**The maximum zone-centre phonon frequency without LO shift, density and volume per atom of crystals that contain nickel**

For 7 crystals that contain nickel, the maximum zone-centre phonon frequency without LO shift, density and volume per atom given below were calculated with PBEsol using Quantum ESPRESSO.

```
crystal,"max. phonon at Γ, no LO shift (cm⁻¹)",density (g/cm³),volume per atom (Å³)
K2NiF6 (Fm-3m),643.13,3.175,14.577
VNiSi (half-Heusler),334.77,5.742,13.275
Al4Ni3Pt (Cmmm),387.95,8.040,12.369
LaNi2P2 (I4/mmm),329.45,7.078,14.932
NiPd (CsCl type),227.43,10.816,12.674
MgNi2Sb (Heusler),282.11,7.712,14.182
Ni2AgSi (Heusler),250.48,8.663,12.140
```

As the density increases, the maximum zone-centre phonon frequency without LO shift tends to decrease. Take Al4Ni3Pt and LaNi2P2. The density of Al4Ni3Pt is higher, 8.040 g/cm³ against 7.078 g/cm³, but its maximum zone-centre phonon frequency without LO shift, 387.95 cm⁻¹, is higher than that of LaNi2P2, 329.45 cm⁻¹. Of all entries, the highest density belongs to NiPd (10.816 g/cm³) and the lowest density to K2NiF6 (3.175 g/cm³).